Set out below are the maximum atomic spin moment, degree of spin polarisation near the Fermi level and density of states near the Fermi level of 7 crystals of four elements. Every value was calculated with VASP, using r2SCAN+rVV10. All structures had been relaxed beforehand at the PBE+D3(BJ) level.

| crystal | structure | max. spin moment of an atom (μB) | degree of spin polarisation (%) | DOS within 0.2 eV of the Fermi level (states/eV per atom) |
|---|---|---|---|---|
| VPtTe2Se2 | P2/m | 1.75 | 37.6 | 0.398 |
| VSnSe2S2 | P3m1 | 1.38 | 73.7 | 0.358 |
| V2TeSeS2 | P3m1 | 1.38 | 67.5 | 0.469 |
| TiVSeS3 | P3m1 | 1.04 | 24.1 | 0.162 |
| VWSeS3 | P3m1 | 0.96 | 61.4 | 0.186 |
| PtReSeS3 | P3m1 | 0.67 | 16.5 | 0.717 |
| ZrTiBr3Cl3 | P31m | 0.48 | 79.2 | 0.385 |

No evident connection between the density of states near the Fermi level and the degree of spin polarisation near the Fermi level emerges from these values. No crystal in the table exceeds PtReSeS3 in density of states near the Fermi level (0.717 states/eV per atom), and none falls below TiVSeS3 (0.162 states/eV per atom).